## The mean nearest-neighbour distance and density of states near the Fermi level of crystals of the Cu3Au type

Below are the mean nearest-neighbour distance and density of states near the Fermi level of 9 crystals of the Cu3Au type. All values come from calculations with SCAN in GPAW.

| crystal | mean nearest-neighbour distance (Å) | DOS within 0.2 eV of the Fermi level (states/eV per atom) |
|---|---|---|
| Mg3In | 3.15 | 0.4 |
| ScPd3 | 2.80 | 0.6 |
| PdMo3 | 2.78 | 0.8 |
| PtMo3 | 2.78 | 0.7 |
| HfRu3 | 2.76 | 1.1 |
| HfIr3 | 2.76 | 0.6 |
| Ga3Rh | 2.74 | 0.5 |
| NiMo3 | 2.72 | 0.8 |
| AlCo3 | 2.53 | 0.4 |

No clear connection between the mean nearest-neighbour distance and the density of states near the Fermi level can be read from this table. Compare HfRu3 and Ga3Rh. With a mean nearest-neighbour distance of 2.76 Å and 2.74 Å, they are almost alike in this respect, yet the density of states near the Fermi level is 1.1 states/eV per atom for HfRu3 and 0.5 states/eV per atom for Ga3Rh.